# Sheets that contain selenium: mean nearest-neighbour distance and energy above the bulk

For 10 sheets that contain selenium we now have mean nearest-neighbour distance and energy above the bulk, calculated at the r2SCAN+D4 level in the unnamed code. They are all in the table.

```
crystal,form,mean nearest-neighbour distance (Å),energy above the bulk (J/m²)
GaSe,single layer,2.4443,0.23
Ga3InSe4,3 layers,2.4741,0.23
AlIn3Se4,4 layers,2.5429,0.31
MgSbSe3,3 layers,2.5461,0.25
GaInSe2,3 layers,2.5558,0.23
In2SeS,single layer,2.5842,0.21
In6Te2Se3S,single layer,2.6434,0.20
InSe,single layer,2.6451,0.31
In2TeSe,single layer,2.7422,0.20
Bi4SeS5,2 layers,2.7781,0.24
```

Of all crystals in the table, Bi4SeS5 has the largest mean nearest-neighbour distance (2.7781 Å) and GaSe the smallest mean nearest-neighbour distance (2.4443 Å). We see no clear connection between mean nearest-neighbour distance and energy above the bulk for these crystals. With mean nearest-neighbour distance values of 2.5429 Å and 2.5558 Å, AlIn3Se4 and GaInSe2 are almost level, yet their energies above the bulk differ clearly (0.31 J/m² against 0.23 J/m²).